Listed here are 6 crystals of space group C2/m with their band gap on the k-point mesh, volume per atom and maximum atomic spin moment, calculated with PBE+U in VASP 6.6.1. Zero stands for any gap under 0.1 eV.

| crystal | gap on the k-point mesh (eV) | volume per atom (Å³) | max. spin moment of an atom (μB) |
|---|---|---|---|
| EuGdP6 | 0.00 | 20.60 | 6.9 |
| Zr2MnAu2F14 | 0.59 | 15.94 | 4.7 |
| Sr2Mn6O13 | 0.00 | 12.21 | 3.5 |
| K2Ti7Mn2O19 | 0.52 | 12.20 | 3.1 |
| MgV4Co3O12 | 0.64 | 10.19 | 2.7 |
| BaVN2O8 | 1.54 | 12.19 | 1.1 |

The band gap on the k-point mesh tends to be smaller in crystals whose maximum atomic spin moment is larger. An exception is Zr2MnAu2F14. Its maximum atomic spin moment is larger than that of Sr2Mn6O13 (4.7 μB against 3.5 μB), but its band gap on the k-point mesh is larger: 0.59 eV against 0.00 eV.